# Calculated mean nearest-neighbour distance and Debye temperature of crystals of four elements

This page gives calculated mean nearest-neighbour distance and Debye temperature for 17 crystals of four elements. The calculations were done in MACE 0.3.16 at the MACE-MPA-0 level.

```
crystal	mean nearest-neighbour distance (Å)	elastic Debye temperature (K)
K2TaSbO6 (P4/mmm)	2.18	594.74
B6SbAsP4 (C222)	2.01	592.23
LuSc5Ta2O14 (C2)	2.03	525.08
ZrTiNi4Si4 (Cmmm)	2.38	521.42
MgAl4PbO8 (F-43m)	1.99	468.52
Al2Ga4P3N3 (Cm)	2.08	427.48
Ba2LiBrO6 (Fm-3m)	2.09	386.82
LaGdV2O8 (I-4m2)	1.86	382.30
CoPtSiGe (Pmc2_1)	2.33	371.17
LaScTa2O8 (P2)	1.99	347.59
Eu2Rh4Si3As (Amm2)	2.55	331.99
ReMo3Sb2S4 (Pm)	2.46	323.86
La2Al4Ni3Ag3 (Amm2)	2.63	306.70
Co2Cu3AgSn2 (Amm2)	2.62	279.03
Zn4TeSeS2 (P-42m)	2.44	269.86
NiAg11Sn3Sb (Pm)	2.89	170.75
AuPdSn6Bi2 (C2)	2.86	117.21
```

Of all crystals in the table, K2TaSbO6 has the highest Debye temperature (594.74 K) and AuPdSn6Bi2 the lowest Debye temperature (117.21 K). On the whole, the mean nearest-neighbour distance and the Debye temperature move in opposite directions: a larger mean nearest-neighbour distance tends to come with a lower Debye temperature.

The trend breaks for K2TaSbO6 and LaGdV2O8. K2TaSbO6 has a mean nearest-neighbour distance of 2.18 Å and LaGdV2O8 one of 1.86 Å, yet the Debye temperature is 594.74 K for K2TaSbO6 and 382.30 K for LaGdV2O8, so higher for K2TaSbO6. The mean nearest-neighbour distance hardly differs between B6SbAsP4 (2.01 Å) and LaScTa2O8 (1.99 Å). The Debye temperature does, though: 592.23 K for B6SbAsP4, 347.59 K for LaScTa2O8. Averaged over the 3 crystals that contain tin, the Debye temperature is 189.00 K. For the rest it is 417.84 K.